## Computed density of states near the Fermi level, density, maximum atomic spin moment and volume per atom for crystals of space group P4/mmm that contain oxygen

For 11 crystals of space group P4/mmm that contain oxygen, we calculate the density of states near the Fermi level, density, maximum atomic spin moment and volume per atom with PBE, running the calculations in Quantum ESPRESSO, and collect the results in the table below.

| crystal | DOS within 0.2 eV of the Fermi level (states/eV per atom) | density (g/cm³) | max. spin moment of an atom (μB) | volume per atom (Å³) |
|---|---|---|---|---|
| La2VMnO6 | 0.42 | 6.7 | 2.835 | 11.906 |
| CdCoO2 | 1.03 | 7.1 | 2.560 | 11.828 |
| MgFeO2 | 0.43 | 4.5 | 2.506 | 10.279 |
| Ba2MnCoO6 | 0.62 | 6.5 | 2.295 | 12.427 |
| Sr2Co2O5 | 0.65 | 5.5 | 2.135 | 12.496 |
| ScTi2AlO6 | 0.58 | 4.0 | 1.081 | 10.953 |
| LaTiAl2O6 | 0.19 | 5.4 | 0.963 | 10.273 |
| LaV2AgO6 | 0.27 | 6.5 | 0.762 | 11.405 |
| Ba2VRuO6 | 0.34 | 6.8 | 0.750 | 12.806 |
| La2NiSiO6 | 0.19 | 6.8 | 0.438 | 11.213 |
| CrWO6 | 0.39 | 5.3 | 0.169 | 13.115 |

Among the crystals, 3 contain cobalt. Their mean density of states near the Fermi level is 0.77 states/eV per atom, against 0.35 states/eV per atom for all the others. Crystals with a higher density of states near the Fermi level mostly have a larger maximum atomic spin moment as well. The trend does not hold for Sr2Co2O5 and La2VMnO6. The density of states near the Fermi level of Sr2Co2O5 (0.65 states/eV per atom) exceeds that of La2VMnO6 (0.42 states/eV per atom), while the maximum atomic spin moment of Sr2Co2O5 (2.135 μB) is smaller than the 2.835 μB of La2VMnO6.